Calculated minimum optical phonon frequency, bulk modulus, formation energy and transverse speed of sound for crystals of space group Cm that contain selenium

The table lists minimum optical phonon frequency, bulk modulus, formation energy and transverse speed of sound for 9 crystals of space group Cm that contain selenium, calculated with SevenNet-l3i5+D3(BJ) in SevenNet.

| crystal | min. optical phonon at Γ (cm⁻¹) | bulk modulus (GPa) | formation energy (eV/atom) | transverse speed of sound (km/s) |
|---|---|---|---|---|
| Zn3CdHg2Se6 | 15.94 | 54 | -0.46 | 1.466 |
| MgCd2HgSe4 | 23.49 | 48 | -0.61 | 1.481 |
| Bi2Sb4Te8Se | 31.88 | 38 | -0.19 | 1.521 |
| MgZn3Se4 | 44.29 | 59 | -0.79 | 1.921 |
| AlInSe3 | 34.40 | 51 | -0.63 | 1.946 |
| Sc2AlGaSe6 | 43.15 | 52 | -1.12 | 2.020 |
| Mg4TeSe3 | 45.56 | 44 | -1.11 | 2.134 |
| KPH2SeO3 | 77.31 | 24 | -1.50 | 2.197 |
| Mg3Cd3Se2S4 | 47.99 | 74 | -1.01 | 2.670 |

In most cases, the transverse speed of sound increases as the minimum optical phonon frequency does. The trend does not hold for MgZn3Se4 and AlInSe3. With 44.29 cm⁻¹ against 34.40 cm⁻¹, the minimum optical phonon frequency of MgZn3Se4 is higher, while its transverse speed of sound, 1.921 km/s against 1.946 km/s, is lower. The 3 crystals that contain cadmium have a mean minimum optical phonon frequency of 29.14 cm⁻¹, the others one of 46.10 cm⁻¹.